For each of 10 point defects in crystals that contain silicon, the gap between filled and empty levels and distance to the site's neighbours were calculated with r2SCAN using the unnamed plane-wave code and are given in the table below.

```
crystal      crystal structure                      defect  gap between filled and empty levels (eV)  mean distance to neighbours (Å)
Mg2Si             antifluorite  Ag-doped, cell of 48 atoms                                      0.00                             2.77
Si2CN4                    Aea2  Sn-doped, cell of 28 atoms                                      2.27                             1.88
SiGe6                     R-3m  Al-doped, cell of 42 atoms                                      0.00                             2.45
SrSiO3        cubic perovskite   H-doped, cell of 40 atoms                                      0.91                             1.95
Mg2SiSnO6                   R3  Ge-doped, cell of 70 atoms                                      4.35                             1.91
CdCuAgSiTe4                I-4                    12.5% Pb                                      0.00                             3.07
HfSiO4                I4_1/amd                     12.5% V                                      1.40                             2.11
SiC2N4                   Pn-3m  Ge-doped, cell of 56 atoms                                      3.03                             1.62
HfSiC2                    P3m1  Ga-doped, cell of 72 atoms                                      0.00                             2.12
Si3SnO8                   Immm  Al-doped, cell of 48 atoms                                      0.00                             1.90
```

Crystals with a larger distance to the site's neighbours mostly have a smaller gap between filled and empty levels. The tendency does not hold for HfSiO4 with 12.5% V and Al-doped Si3SnO8. Although HfSiO4 with 12.5% V has the larger distance to the site's neighbours, 2.11 Å against 1.90 Å, its gap between filled and empty levels of 1.40 eV is larger than the 0.00 eV of Al-doped Si3SnO8. Likewise, Ge-doped Mg2SiSnO6 and Sn-doped Si2CN4 do not follow the tendency: although the distance to the site's neighbours of Ge-doped Mg2SiSnO6 (1.91 Å) is larger than that of Sn-doped Si2CN4 (1.88 Å), the gap between filled and empty levels of Ge-doped Mg2SiSnO6 (4.35 eV) is larger than that of Sn-doped Si2CN4 (2.27 eV).